Substitution energy, gap between filled and empty levels and maximum atomic spin moment of point defects in crystals that contain oxygen

Here are the substitution energy, gap between filled and empty levels and maximum atomic spin moment I got for 12 point defects in crystals that contain oxygen. All values were calculated in GPAW 26.7.0 with r2SCAN.

| crystal | crystal structure | defect | substitution energy (eV) | gap between filled and empty levels (eV) | max. spin moment of an atom (μB) |
|---|---|---|---|---|---|
| Si2N2O | Cmc2_1 | Rh-doped, cell of 30 atoms | 7.773 | 1.0 | 0.56 |
| LuAl2BiO6 | R3 | Ge-doped, cell of 40 atoms | 1.043 | 0.9 | 0.24 |
| Na2MoO4 | spinel | F-doped, cell of 28 atoms | 0.576 | 0.9 | 0.71 |
| ZnO | rock salt | Cu-doped, cell of 32 atoms | 2.025 | 0.8 | 0.64 |
| NaNO2 | Imm2 | P-doped, cell of 32 atoms | 3.759 | 0.6 | 0.15 |
| YNbO4 | P2/c | W-doped, cell of 24 atoms | 3.161 | 0.5 | 0.69 |
| MgZnGeO4 | Imma | Cu-doped, cell of 28 atoms | 2.172 | 0.2 | 0.69 |
| NaNO3 | R-3c | Zn-doped, cell of 40 atoms | 3.168 | 0.1 | 0.05 |
| Cu2O | Pn-3m | Ru-doped, cell of 24 atoms | 1.806 | 0.1 | 1.84 |
| Zr3HfO8 | Amm2 | Y-doped, cell of 24 atoms | 2.459 | 0.0 | 0.08 |
| In2O3 | R-3c | Hg-doped, cell of 30 atoms | 5.116 | 0.0 | 0.14 |
| FeBO3 | R-3c | Sn-doped, cell of 40 atoms | −0.291 | 0.0 | 4.10 |

Crystals with a higher substitution energy mostly had a smaller maximum atomic spin moment. This did not hold for Rh-doped Si2N2O compared with Y-doped Zr3HfO8. With a higher substitution energy of 7.773 eV against 2.459 eV, Rh-doped Si2N2O still had a larger maximum atomic spin moment, 0.56 μB against 0.08 μB. In terms of substitution energy, Rh-doped Si2N2O was at the top with 7.773 eV and Sn-doped FeBO3 at the bottom with −0.291 eV. For the 3 crystals that contain nitrogen, the substitution energy averaged 4.900 eV, compared with 2.007 eV for the remaining ones.

The defects were neutral, and their energies were for atoms exchanged with the pure elements.